This entry covers 6 crystals with the rutile structure. Their lattice parameter c, minimum optical phonon frequency and band gap were calculated with PW91, using SIESTA.

| crystal | c (Å) | min. optical phonon at Γ (cm⁻¹) | band gap (eV) |
|---|---|---|---|
| TiO2 | 2.971 | -56.9 | 1.79 |
| MnF2 | 3.362 | -55.0 | 1.47 |
| GeO2 | 2.949 | 91.6 | 0.56 |
| HfO2 | 3.236 | 91.9 | 3.79 |
| WO2 | 2.709 | 138.5 | 0.00 |
| SiO2 | 2.710 | 192.3 | 4.82 |

Crystals with a higher minimum optical phonon frequency mostly have a smaller lattice parameter c. The tendency has exceptions. Compare MnF2 with TiO2. The minimum optical phonon frequency of MnF2 is higher, at -55.0 cm⁻¹ versus -56.9 cm⁻¹. Its lattice parameter c, at 3.362 Å versus 2.971 Å, is larger all the same. The minimum optical phonon frequency ranges from -56.9 cm⁻¹ for TiO2 to 192.3 cm⁻¹ for SiO2. Any phonon frequency below zero in the table is an imaginary frequency. Such a frequency shows that the structure is not stable as given.